# Calculated bulk modulus and density of crystals that contain nickel

Calculations with SevenNet-0 in SevenNet gave the bulk modulus and density shown here for 15 crystals that contain nickel.

<table>
<tr><th>crystal</th><th>structure</th><th>bulk modulus (GPa)</th><th>density (g/cm³)</th></tr>
<tr><td>NiAgF4</td><td>Cmmm</td><td>69</td><td>4.95</td></tr>
<tr><td>FeCoNiPt</td><td>Pmmm</td><td>110</td><td>12.35</td></tr>
<tr><td>FeNiF4</td><td>Cmmm</td><td>112</td><td>4.34</td></tr>
<tr><td>FeNi2</td><td>I4/mmm</td><td>122</td><td>8.94</td></tr>
<tr><td>LaCeNi5Cu5</td><td>Amm2</td><td>123</td><td>8.43</td></tr>
<tr><td>NiPd2PtGe4</td><td>Pm</td><td>124</td><td>9.91</td></tr>
<tr><td>Al2Ni</td><td>antifluorite</td><td>127</td><td>4.20</td></tr>
<tr><td>Al6CoNi2</td><td>I4/mmm</td><td>131</td><td>4.18</td></tr>
<tr><td>Ti4Ni3PtGe4</td><td>P-43m</td><td>137</td><td>7.41</td></tr>
<tr><td>NiCu5AgPt</td><td>Pmm2</td><td>152</td><td>10.91</td></tr>
<tr><td>Hf4Ni4Si3Pb</td><td>P-43m</td><td>157</td><td>9.99</td></tr>
<tr><td>Ni3Sn</td><td>Cu3Au type</td><td>172</td><td>9.45</td></tr>
<tr><td>NiPtSi</td><td>half-Heusler</td><td>184</td><td>10.96</td></tr>
<tr><td>Al3CoNiRu</td><td>P4mm</td><td>202</td><td>6.65</td></tr>
<tr><td>NiPdB</td><td>Pmn2_1</td><td>202</td><td>8.64</td></tr>
</table>

Among the 3 crystals that contain iron, the bulk modulus averages 115 GPa. The other crystals average 148 GPa. Sorting the entries by density does not bring the bulk modulus into any clear order.

Whether each of these crystals can be synthesized is not established by these calculations, and some are known only as hypothetical structures.